### Table of change in volume per atom, substitution energy and density of states near the Fermi level for point defects in crystals that contain calcium

For this exercise we computed the change in volume per atom, substitution energy and density of states near the Fermi level of 9 point defects in crystals that contain calcium with PBE, using the unnamed plane-wave code, and collected the results in the following table.

| crystal | crystal structure | defect | change in volume (%) | substitution energy (eV) | DOS within 0.4 eV of the Fermi level (states/eV per atom) |
|---|---|---|---|---|---|
| Ca3TiBi2C | P-6m2 | Ge-doped, cell of 28 atoms | -1.49 | 0.39 | 0.7 |
| CaZn2Sb2 | P-3m1 | Cu-doped, cell of 30 atoms | -1.13 | 0.39 | 0.1 |
| CaRh2 | cubic Laves | Ni-doped, cell of 24 atoms | -0.87 | 0.11 | 1.0 |
| CaSi2 | R-3m | La-doped, cell of 24 atoms | 0.43 | -0.30 | 0.2 |
| BaCaSb4 | Pm | Bi-doped, cell of 24 atoms | 0.58 | 0.10 | 0.3 |
| CaSiGe | R3m | Ga-doped, cell of 36 atoms | 0.74 | -0.10 | 0.2 |
| CaCoAgAs2 | I-4m2 | Pd-doped, cell of 30 atoms | 1.00 | -1.28 | 0.6 |
| SrCa2Cu3O6 | Cmmm | F-doped, cell of 24 atoms | 1.28 | -1.39 | 0.2 |
| Ca2InN | Cmcm | S-doped, cell of 32 atoms | 2.49 | -2.20 | 0.3 |

The density of states near the Fermi level is highest for Ni-doped CaRh2, at 1.0 states/eV per atom, and lowest for Cu-doped CaZn2Sb2, at 0.1 states/eV per atom. If you compare the density of states near the Fermi level with the change in volume per atom, you will not find a consistent pattern in this table. Each defect is neutral, and its energy is given relative to atoms exchanged with the pure elements.